# Crystals of three elements: volume per atom and refractive index

In this exercise we examine 12 crystals of three elements. The table reports their volume per atom and refractive index, each calculated with LDA as implemented in Quantum ESPRESSO.

| crystal | structure | volume per atom (Å³) | long-wavelength refractive index |
|---|---|---|---|
| LiSi2N3 | Cmc2_1 | 9.49 | 2.1 |
| BaHF | half-Heusler | 18.93 | 1.7 |
| MgBe2P2 | P-3m1 | 13.67 | 3.1 |
| SrZrO3 | cubic perovskite | 13.75 | 2.1 |
| KNaH2 | P4/mmm | 17.07 | 1.8 |
| Hf5SiN8 | I-4 | 12.40 | 2.8 |
| ZrPtGe | half-Heusler | 18.81 | 4.1 |
| Li4IBr3 | Pm-3m | 20.30 | 2.0 |
| Si2GeN4 | R3m | 8.65 | 2.4 |
| ScInN2 | P3m1 | 14.31 | 2.6 |
| MgHF | half-Heusler | 9.21 | 1.7 |
| MgBe2As2 | P-3m1 | 15.26 | 3.3 |

The crystals BaHF and ZrPtGe have nearly the same volume per atom (18.93 Å³ and 18.81 Å³) but clearly different refractive indices (1.7 and 4.1). For these crystals, knowing the volume per atom tells us little about the refractive index. The 3 crystals that contain hydrogen have a mean refractive index of 1.7, the others one of 2.7. Volumes calculated with LDA tend to be slightly smaller than measured ones, so the densities are slightly too high.